**Volume per atom, minimum direct gap and transverse speed of sound of crystals that contain oxygen**

This brief covers 10 crystals that contain oxygen. Their volume per atom, minimum direct gap and transverse speed of sound were calculated with PBEsol+D3, run in SIESTA.

| crystal | volume per atom (Å³) | minimum direct gap (eV) | transverse speed of sound (km/s) |
|---|---|---|---|
| AlCuO2 (R-3m) | 9.79 | 2.6 | 3.722 |
| ZnGa2O4 (spinel) | 10.37 | 2.8 | 3.630 |
| LiInO2 (R-3m) | 10.81 | 2.5 | 3.045 |
| AlGaIn2O6 (P-6m2) | 11.31 | 2.0 | 3.581 |
| MgGaInO4 (R3m) | 11.76 | 2.1 | 3.227 |
| MgO (zinc blende) | 12.09 | 3.4 | 3.778 |
| ZnIn2SnO6 (R3) | 12.11 | 1.1 | 2.958 |
| ZnO (P4_2/mnm) | 12.13 | 1.0 | 2.258 |
| ZnIn2O4 (spinel) | 12.74 | 1.3 | 2.980 |
| NaClO3 (P2_1/m) | 13.15 | 4.7 | 2.503 |

Values of transverse speed of sound range from 2.258 km/s for ZnO to 3.778 km/s for MgO. The volume per atom and the transverse speed of sound broadly run in opposite directions: crystals with a larger volume per atom generally have a lower transverse speed of sound. For MgO and LiInO2 the order is different: MgO has the larger volume per atom (12.09 Å³ versus 10.81 Å³), while its transverse speed of sound (3.778 km/s) is higher than that of LiInO2 (3.045 km/s). Splitting the table, the 3 crystals that contain gallium give a mean transverse speed of sound of 3.479 km/s, and the rest give 3.035 km/s. The volume per atom is almost equal for MgO and ZnIn2SnO6, at 12.09 Å³ and 12.11 Å³, yet their transverse speed of sound differs clearly, 3.778 km/s against 2.958 km/s.